### Density of states near the Fermi level, distance to the site's neighbours and change in volume per atom in point defects in crystals that contain gallium

VASP calculations with r2SCAN provided the density of states near the Fermi level, distance to the site's neighbours and change in volume per atom of the 16 point defects in crystals that contain gallium in the table.

```
crystal      crystal structure                      defect  DOS within 0.4 eV of the Fermi level (states/eV per atom)  mean distance to neighbours (Å)  change in volume (%)
AlGaAsN                   P3m1                       25% C                                                       0.15                           1.9210                -0.591
Ga6PN5                    P3m1                       20% O                                                       0.12                           2.0416                 3.094
Al2Ga4As3N3               P3m1  In-doped, cell of 36 atoms                                                       0.07                           2.2896                 1.291
Ga2SbAs                   P3m1                       25% S                                                       0.19                           2.5242                 0.568
Ga3Sb2P                   P3m1                    16.7% Ge                                                       0.22                           2.5703                 1.734
Li2GaIr                  F-43m  Zn-doped, cell of 32 atoms                                                       0.27                           2.5731                 0.200
Li2GaRh                  F-43m  Pd-doped, cell of 32 atoms                                                       0.33                           2.6103                 0.704
Ga3Te4                   Fd-3m                    16.7% Zn                                                       0.20                           2.6564                -1.339
Cr3Ga                    Pm-3n                      25% Hg                                                       0.68                           2.6748                 4.359
GaMo3                    Pm-3n                    12.5% Zn                                                       0.41                           2.7590                 0.048
GaInTe2                   R-3m                    7.14% As                                                       0.38                           2.7955                -1.780
KGa2In2                 I4/mmm                      25% Al                                                       0.30                           2.8022                 1.051
GaW3                     Pm-3n  Pb-doped, cell of 32 atoms                                                       0.40                           2.8686                 1.624
Ga5GeSn2                  P3m1                      20% As                                                       0.34                           2.8700                 1.046
Nb6AlGa                   Pm-3  Zn-doped, cell of 32 atoms                                                       1.17                           2.8979                -0.060
BaMg14Ga                  Amm2  Cd-doped, cell of 32 atoms                                                       0.44                           3.1934                -0.385
```

The table shows a tendency for the distance to the site's neighbours to rise with the density of states near the Fermi level. Although Cr3Ga with 25% Hg has a higher density of states near the Fermi level than Ga5GeSn2 with 20% As (0.68 states/eV per atom and 0.34 states/eV per atom), its distance to the site's neighbours of 2.6748 Å is smaller than the 2.8700 Å of Ga5GeSn2 with 20% As. Cd-doped BaMg14Ga has the largest distance to the site's neighbours in the table, 3.1934 Å. The smallest value, 1.9210 Å, belongs to AlGaAsN with 25% C. For the 3 crystals that contain nitrogen, the distance to the site's neighbours averages 2.0841 Å. The remaining crystals average 2.7535 Å.